Notes on effective hole mass and minimum direct gap in crystals of space group Amm2

For each of 13 crystals of space group Amm2, the effective hole mass and minimum direct gap were calculated with PBE, using GPAW, and are entered in the table. The crystal structures used here come from relaxations done with PBEsol.

```
crystal       hole mass (mₑ)  minimum direct gap (eV)
MgCdH3F                0.692                      2.5
Mg4H7F                 1.174                      4.8
VPb2BiO6               0.820                      1.2
BaSn2PbO6              1.411                      1.8
Cs2BaSnBr5Cl           0.345                      2.0
MgZnH3F                0.657                      2.2
BaHf2PbO6              1.618                      3.9
Si3SnC4                0.460                      1.3
In4AsP3                0.087                      0.4
BaZr2PbO6              1.430                      3.8
Al4AsP3                0.327                      1.4
Al2B2AsP3              0.300                      0.5
Cs2CdSnBr5Cl           0.223                      1.6
```

Range of minimum direct gap: from 0.4 eV for In4AsP3 up to 4.8 eV for Mg4H7F. On the whole, crystals with a larger minimum direct gap also have a larger effective hole mass, though not without exception. Compare Cs2BaSnBr5Cl with VPb2BiO6: Cs2BaSnBr5Cl has the larger minimum direct gap (2.0 eV against 1.2 eV) but the smaller effective hole mass (0.345 mₑ against 0.820 mₑ). MgCdH3F and BaSn2PbO6 also go against the trend. MgCdH3F has the larger minimum direct gap (2.5 eV against 1.8 eV), yet its effective hole mass is smaller (0.692 mₑ against 1.411 mₑ).